This table gives calculated maximum zone-centre phonon frequency without LO shift, volume per atom and minimum optical phonon frequency for 16 crystals that contain tin. The calculations used SevenNet-0 and were run in SevenNet. The mean atomic mass is not a calculated result. It follows from the formula.

```
crystal	mean atomic mass (u)	max. phonon at Γ, no LO shift (cm⁻¹)	volume per atom (Å³)	min. optical phonon at Γ (cm⁻¹)
Cu2AgSn (F-43m)	88	152.95	16.30	87.2
Zn3SnO4 (P3m1)	47	507.74	13.90	27.6
In6IrSn2O8 (Fm-3m)	73	520.44	16.68	56.5
Hf2SiSnO8 (Pmmm)	53	820.43	11.54	-183.2
BaSn2PbO6 (Pmm2)	68	631.88	14.54	39.6
TiCu2SnO6 (R3)	39	619.12	11.31	68.7
TiSnPb2O6 (I4/m)	68	733.39	13.23	-67.3
Mg2SiSnO6 (R3)	29	675.08	10.37	184.3
SnSiO4 (I4_1md)	35	828.46	10.29	-153.2
In3Cu2Au2Sn (Pmm2)	123	162.17	20.18	14.8
SiSnC2 (R3m)	43	712.95	13.52	173.7
ZrNbSn2O6 (P4/mmm)	52	634.02	14.35	-168.7
NiCuSn (P3m1)	80	225.65	17.04	81.9
GeSnSb4Te8 (Cm)	121	146.10	35.56	-58.4
ZnSnO3 (I4/mcm)	46	867.63	12.24	-286.4
Sc2Al2SnC2 (R3m)	41	641.45	17.41	41.9
```

Ordering the crystals by rising volume per atom puts them roughly in order of falling maximum zone-centre phonon frequency without LO shift. Sc2Al2SnC2 and Zn3SnO4 go against this. Sc2Al2SnC2 has the larger volume per atom (17.41 Å³ against 13.90 Å³), yet its maximum zone-centre phonon frequency without LO shift is higher (641.45 cm⁻¹ against 507.74 cm⁻¹). SiSnC2 and TiCu2SnO6 break the pattern too. With 13.52 Å³, SiSnC2 has the larger volume per atom of the two, while TiCu2SnO6 has 11.31 Å³. Even so, SiSnC2 has the higher maximum zone-centre phonon frequency without LO shift: 712.95 cm⁻¹, compared with 619.12 cm⁻¹ for TiCu2SnO6. ZnSnO3 has the highest maximum zone-centre phonon frequency without LO shift in the table, at 867.63 cm⁻¹. GeSnSb4Te8 has the lowest maximum zone-centre phonon frequency without LO shift, at 146.10 cm⁻¹.

Some frequencies here may be negative. Those are imaginary, and they mean the structure does not hold in this form.